# Crystals of two elements: elastic constant C13, minimum optical phonon frequency and density of states near the Fermi level

We calculated the elastic constant C13, minimum optical phonon frequency and density of states near the Fermi level of 10 crystals of two elements with r2SCAN. The calculations used GPAW. The table gives the results.

```
crystal          C13 (GPa)  min. optical phonon at Γ (cm⁻¹)  DOS within 0.2 eV of the Fermi level (states/eV per atom)
Ge3C (P-4m2)         63.88                              111                                                      0.059
WSi2 (I4/mmm)        96.81                              262                                                      0.069
HfB2 (P6/mmm)       127.62                              446                                                      0.097
WC (WC type)        167.74                              565                                                      0.131
MoB2 (P6_3/mmc)      83.63                              203                                                      0.185
WGe (WC type)       192.36                              223                                                      0.271
NbSi2 (I4/mmm)      102.89                              257                                                      0.292
TaB2 (P6/mmm)       203.18                              408                                                      0.333
SrGa2 (P6/mmm)       17.74                               82                                                      0.398
TiIn (P4/mmm)        78.00                              173                                                      0.703
```

For elastic constant C13, TaB2 stands at the top with 203.18 GPa. SrGa2 stands at the bottom with 17.74 GPa. In most cases, a higher minimum optical phonon frequency goes with a higher elastic constant C13. An exception is WSi2. Its minimum optical phonon frequency of 262 cm⁻¹ is higher than the 223 cm⁻¹ of WGe. Its elastic constant C13 of 96.81 GPa is lower than the 192.36 GPa of WGe. WC and TaB2 form another counterexample. The minimum optical phonon frequency of WC is higher (565 cm⁻¹ against 408 cm⁻¹), while its elastic constant C13 is lower (167.74 GPa against 203.18 GPa). The 3 crystals that contain tungsten have a mean elastic constant C13 of 152.30 GPa. The others have a mean of 96.71 GPa.